Here you find calculated net spin moment per atom, mean nearest-neighbour distance and surface energy for 9 films with (111) faces. The method is PBE, and the program is GPAW 26.7.0.

```
crystal     crystal structure    film  net moment per atom (μB)  mean nearest-neighbour distance (Å)  surface energy (J/m²)
Ni(111)                   fcc   8.1 Å                      0.68                               2.4669                  1.931
Co(111)                   fcc  10.2 Å                      1.68                               2.4561                  2.119
Fe3Pt(111)         Cu3Au type   8.6 Å                      2.21                               2.6218                  1.911
Fe3Si(111)         Cu3Au type   4.1 Å                      1.68                               2.4788                  1.898
Ag2Ru(111)       antifluorite   3.6 Å                      0.67                               2.6291                  0.772
Fe(111)                   bcc  12.2 Å                      2.38                               2.4199                  2.764
CeB6(111)               Pm-3m   9.5 Å                      0.09                               1.8118                  1.537
Ti3Ag(111)         Cu3Au type   9.5 Å                      0.17                               2.8287                  1.660
VPt3(111)          Cu3Au type   6.8 Å                      0.24                               2.7046                  1.743
```

- Of all crystals in the table, Fe(111) has the largest net spin moment per atom (2.38 μB). CeB6(111) has the smallest net spin moment per atom (0.09 μB).
- Compare the net spin moment per atom and surface energy columns. Mostly, where the net spin moment per atom is larger, the surface energy is higher too.
- Take Ag2Ru(111) and Ti3Ag(111). The net spin moment per atom of Ag2Ru(111) is larger (0.67 μB vs. 0.17 μB), but its surface energy is lower (0.772 J/m² vs. 1.660 J/m²). This goes against the trend.
- For Ni(111) and Ag2Ru(111), the net spin moment per atom is close: 0.68 μB versus 0.67 μB. The surface energy is not close: 1.931 J/m² versus 0.772 J/m².